## Results for point defects in crystals that contain lutetium: substitution energy, distance to the site's neighbours and change in volume per atom

This page collects calculated substitution energy, distance to the site's neighbours and change in volume per atom for 8 point defects in crystals that contain lutetium. The calculations used MACE-MPA-0 as implemented in MACE 0.3.16.

| crystal | crystal structure | defect | substitution energy (eV) | mean distance to neighbours (Å) | change in volume (%) |
|---|---|---|---|---|---|
| LuScSi2O7 | C2 | Cd-doped, cell of 44 atoms | 6.9 | 2.344 | 2.0 |
| SrLu2O4 | Cmcm | Ca-doped, cell of 28 atoms | -0.1 | 2.532 | -1.3 |
| LuCu2O4 | I4_1/a | Zn-doped, cell of 28 atoms | -1.1 | 2.018 | 0.7 |
| Lu2CdS4 | spinel | Tl-doped, cell of 28 atoms | 1.0 | 2.772 | 2.4 |
| LuPO4 | I4_1/amd | Sr-doped, cell of 36 atoms | 4.3 | 2.454 | 4.9 |
| LuScPt2Bi2 | R3m | Ag-doped, cell of 24 atoms | 2.1 | 2.937 | 1.2 |
| LaLuO3 | P3m1 | Sc-doped, cell of 30 atoms | 0.5 | 2.057 | -0.2 |
| LuCu5 | F-43m | Zn-doped, cell of 24 atoms | -0.3 | 2.953 | 0.8 |

The substitution energy mostly follows the change in volume per atom. A crystal whose change in volume per atom is larger usually also has a higher substitution energy. Zn-doped LuCu2O4 goes against this tendency. Its change in volume per atom is larger than that of Ca-doped SrLu2O4 (0.7 % against -1.3 %), yet its substitution energy is lower (-1.1 eV against -0.1 eV). A further case is Zn-doped LuCu5 against Sc-doped LaLuO3: change in volume per atom of 0.8 % for Zn-doped LuCu5 and -0.2 % for Sc-doped LaLuO3, so Zn-doped LuCu5 has the larger change in volume per atom, whereas the substitution energy of Zn-doped LuCu5 is lower (-0.3 eV against 0.5 eV). The change in volume per atom is largest for Sr-doped LuPO4 and smallest for Ca-doped SrLu2O4, with values of 4.9 % and -1.3 %.